The table lists the surface energy, density of states near the Fermi level and work function of 10 films that contain molybdenum, calculated with PBE in Quantum ESPRESSO 7.5.

```
crystal	crystal structure	film	surface energy (J/m²)	DOS within 0.2 eV of the Fermi level (states/eV per atom)	work function (eV)
ZrMoTe8(100)	P422	19.7 Å	0.19	0.6	4.833
WMoSi2Ge2(110)	C2/m	12.2 Å	1.75	0.5	4.905
MoGe(10-10)	P6/mmm	6.2 Å	1.77	0.8	4.305
Fe2MoB4(001)	Immm	12.6 Å	2.35	0.5	4.496
W3MoSi8(010)	Cmmm	7.9 Å	2.39	0.6	4.472
TiMo2(010)	Fmmm	4.6 Å	2.44	1.6	4.495
TiMo(100)	Cmmm	11.1 Å	2.46	1.4	3.659
RuMoP(10-10)	P-62m	21.0 Å	2.50	0.9	4.073
IrMo(100)	Pmma	8.9 Å	2.52	0.9	4.830
WMo6(001)	C2/m	10.4 Å	3.13	0.9	3.830
```

The surface energy generally follows the density of states near the Fermi level. A higher density of states near the Fermi level usually comes with a higher surface energy, though not in every case. One counterexample is TiMo2(010), whose density of states near the Fermi level of 1.6 states/eV per atom is higher than that of IrMo(100) (0.9 states/eV per atom), although its surface energy, 2.44 J/m², is lower than the 2.52 J/m² of IrMo(100).

ZrMoTe8(100) and Fe2MoB4(001) also go against the trend. ZrMoTe8(100) has the higher density of states near the Fermi level of the two, 0.6 states/eV per atom against 0.5 states/eV per atom, and still its surface energy is lower, with 0.19 J/m² for ZrMoTe8(100) and 2.35 J/m² for Fe2MoB4(001). The highest surface energy in the table belongs to WMo6(001) (3.13 J/m²), the lowest to ZrMoTe8(100) (0.19 J/m²).